**Point defects in crystals that contain nitrogen: substitution energy, change in volume per atom and distance to the site's neighbours**

Below are 10 point defects in crystals that contain nitrogen. For each, the table gives substitution energy, change in volume per atom and distance to the site's neighbours as calculated with r2SCAN in VASP.

```json
[
  {"crystal": "In3As2N", "crystal structure": "P3m1", "defect": "O-doped, cell of 24 atoms", "substitution energy (eV)": -3.148, "change in volume (%)": 3.4, "mean distance to neighbours (Å)": 2.537},
  {"crystal": "SrN2", "crystal structure": "I4/mmm", "defect": "O-doped, cell of 24 atoms", "substitution energy (eV)": -1.592, "change in volume (%)": 0.0, "mean distance to neighbours (Å)": 1.457},
  {"crystal": "TaWN2", "crystal structure": "P-6m2", "defect": "C-doped, cell of 36 atoms", "substitution energy (eV)": -0.131, "change in volume (%)": 0.2, "mean distance to neighbours (Å)": 2.205},
  {"crystal": "ZnSnN2", "crystal structure": "R3m", "defect": "S-doped, cell of 28 atoms", "substitution energy (eV)": 0.846, "change in volume (%)": 5.0, "mean distance to neighbours (Å)": 2.445},
  {"crystal": "Hf4C3N", "crystal structure": "Pm-3m", "defect": "Nb-doped, cell of 32 atoms", "substitution energy (eV)": 0.918, "change in volume (%)": -0.7, "mean distance to neighbours (Å)": 2.273},
  {"crystal": "AlIn5N6", "crystal structure": "P3m1", "defect": "As-doped, cell of 36 atoms", "substitution energy (eV)": 1.406, "change in volume (%)": 3.7, "mean distance to neighbours (Å)": 2.499},
  {"crystal": "ScTiN2", "crystal structure": "P4/mmm", "defect": "Al-doped, cell of 32 atoms", "substitution energy (eV)": 1.885, "change in volume (%)": -1.8, "mean distance to neighbours (Å)": 2.080},
  {"crystal": "InAlN2", "crystal structure": "P3m1", "defect": "Pb-doped, cell of 36 atoms", "substitution energy (eV)": 2.597, "change in volume (%)": 1.3, "mean distance to neighbours (Å)": 2.269},
  {"crystal": "Sr2BrN", "crystal structure": "R-3m", "defect": "C-doped, cell of 28 atoms", "substitution energy (eV)": 3.628, "change in volume (%)": 1.5, "mean distance to neighbours (Å)": 2.725},
  {"crystal": "Zr2Hf2CN3", "crystal structure": "R-3m", "defect": "Sn-doped, cell of 32 atoms", "substitution energy (eV)": 6.633, "change in volume (%)": 1.8, "mean distance to neighbours (Å)": 2.411}
]
```

No clear trend connects substitution energy with distance to the site's neighbours for these crystals. The highest substitution energy is that of Sn-doped Zr2Hf2CN3, at 6.633 eV. The lowest substitution energy is that of O-doped In3As2N, at -3.148 eV.